Calculated maximum gap near the Fermi level and maximum atomic spin moment of point defects in crystals that contain aluminium

The data cover 9 point defects in crystals that contain aluminium. Their maximum gap near the Fermi level and maximum atomic spin moment were computed in CP2K at the LDA level. The crystal structures had been relaxed with PBEsol before these calculations.

```
crystal,crystal structure,defect,max. gap near the Fermi level (eV),max. spin moment of an atom (μB)
Al3InO6,R3,"Zn-doped, cell of 40 atoms",3.72,0.105
GaAl3N4,P-42m,"Pb-doped, −3% biaxial strain in the (001) plane, cell of 32 atoms",2.14,0.331
Al2O3,R-3c,"Al vacancy, cell of 39 atoms",5.63,0.445
AlCuCl4,P-42c,"Si-doped, cell of 24 atoms",1.34,0.483
AlBiO3,R3c,"Sn-doped, cell of 40 atoms",1.16,0.530
Na3AlP2,Ibam,"Si-doped, cell of 24 atoms",0.81,0.579
Al4GaIn7N12,P3m1,"Al vacancy (site 1 of 2), cell of 23 atoms",0.25,0.752
AlPO4,I-4,"P vacancy, −1.5% biaxial strain in the (001) plane, cell of 47 atoms",3.14,1.209
La2AlFeO6,R-3,"Al vacancy, cell of 39 atoms",0.37,4.100
```

As a rule, a larger maximum atomic spin moment comes with a smaller maximum gap near the Fermi level. The trend is clear but not strict. The P vacancy in AlPO4 and Sn-doped AlBiO3 form an exception. The maximum atomic spin moment of the P vacancy in AlPO4 is 1.209 μB, against 0.530 μB for Sn-doped AlBiO3. The maximum gap near the Fermi level of the P vacancy in AlPO4 is 3.14 eV, which is larger than the 1.16 eV of Sn-doped AlBiO3.